Below are formation energy, transverse speed of sound, elastic constant C44 and longitudinal speed of sound of 16 crystals of space group P6/mmm, calculated with PET-OMat-S using UPET.

| crystal | formation energy (eV/atom) | transverse speed of sound (km/s) | C44 (GPa) | longitudinal speed of sound (km/s) |
|---|---|---|---|---|
| LaCu2 | -0.2267 | 1.43 | 15.1 | 3.50 |
| ScCo3P2 | -0.7482 | 3.73 | 76.1 | 6.87 |
| LuCo3P2 | -0.7944 | 3.12 | 68.6 | 5.72 |
| WB2 | -0.0642 | 2.98 | 108.0 | 5.72 |
| CaLi9Co2 | 0.2204 | 2.31 | 5.8 | 4.30 |
| LaRh5 | -0.3046 | 2.41 | 59.5 | 4.83 |
| LaOs3Sn2 | 0.1444 | 2.05 | 70.8 | 4.23 |
| CaMnCo10 | 0.1832 | 2.70 | 48.5 | 5.31 |
| ThAg2 | -0.1777 | 1.67 | 26.5 | 3.37 |
| TiCo6Si6 | -0.5659 | 4.58 | 119.6 | 7.80 |
| Li2Ag | -0.1812 | 1.80 | 9.1 | 3.52 |
| FeB2 | -0.0813 | 4.15 | 66.1 | 7.54 |
| YGa2 | -0.6539 | 2.86 | 55.7 | 4.70 |
| HfFe6Si6 | -0.4800 | 3.51 | 104.3 | 6.45 |
| ScPt5 | -0.5024 | 2.08 | 66.2 | 4.20 |
| TiB2 | -1.0408 | 7.42 | 246.5 | 11.34 |

TiB2 and LaCu2 mark the two ends of the range in transverse speed of sound, with 7.42 km/s and 1.43 km/s. Crystals with a higher longitudinal speed of sound mostly have a higher transverse speed of sound as well.

Compare LaCu2 with ThAg2. LaCu2 has the higher longitudinal speed of sound, 3.50 km/s against 3.37 km/s, and still its transverse speed of sound of 1.43 km/s is lower than the 1.67 km/s of ThAg2. Averaged over the 3 crystals that contain boron, the transverse speed of sound is 4.85 km/s. The remaining crystals average 2.63 km/s.